Here we collect 11 crystals of four elements. For each, the transverse speed of sound and c-axis phonon-limited resistivity at 300 K were calculated with PBEsol, using the unnamed code.

```
crystal               transverse speed of sound (km/s)  c-axis phonon-limited resistivity at 300 K (μΩ cm)
ZrTi2WC4 (I-4m2)                                 5.007                                               39.13
HfTi2C2N (P-3m1)                                 4.923                                               15.70
TiNb2AlC2 (P6_3/mmc)                             4.678                                               58.78
HfTi3Al2C2 (P3m1)                                4.463                                               39.56
ZrHfTiN3 (I4mm)                                  4.298                                               41.04
TiAlWC (P6_3mc)                                  3.964                                               68.99
Zr3Ti3SiGe2 (P-62m)                              3.696                                               22.12
Sc3Al3Ga2Pt (P-62m)                              3.673                                               20.82
ZrAl2W3C2 (P3m1)                                 3.349                                              369.25
Al3PtRhRu (P4mm)                                 3.182                                                7.50
Nb4Ru2CN (P-3m1)                                 3.112                                               90.62
```

In this table, the transverse speed of sound and the c-axis phonon-limited resistivity at 300 K show no clear relation to each other.

Whether every one of these crystals can be made is not something these calculations can answer. Some exist only as calculated structures.